Table of lattice parameter a and density for crystals of space group Pm-3n

Listed here are 6 crystals of space group Pm-3n with their lattice parameter a and density. These are calculated values, obtained with PBEsol in GPAW, not measurements. The mean atomic mass is not a result of the calculations. It follows directly from the chemical formula.

| crystal | mean atomic mass (u) | a (Å) | density (g/cm³) |
|---|---|---|---|
| Nb3Sn | 99.36 | 5.2463 | 9.1 |
| Ti3Pt | 84.67 | 4.9786 | 9.1 |
| W | 183.84 | 5.0284 | 19.2 |
| Mo3Si | 78.98 | 4.8658 | 9.1 |
| IrMo3 | 120.02 | 4.9438 | 13.2 |
| Nb3In | 98.38 | 5.2483 | 9.0 |

The density ranges from 9.0 g/cm³ for Nb3In to 19.2 g/cm³ for W. Broadly, the mean atomic mass follows the density: a higher density mostly goes with a higher mean atomic mass.

Compare Mo3Si with Nb3In: the density of Mo3Si is higher (9.1 g/cm³ against 9.0 g/cm³), while its mean atomic mass is lower (78.98 u against 98.38 u). This runs against the tendency. Density is the mean atomic mass divided by the volume per atom. With the mass in u and the volume in Å³, multiplying by 1.6605 gives the density in g/cm³.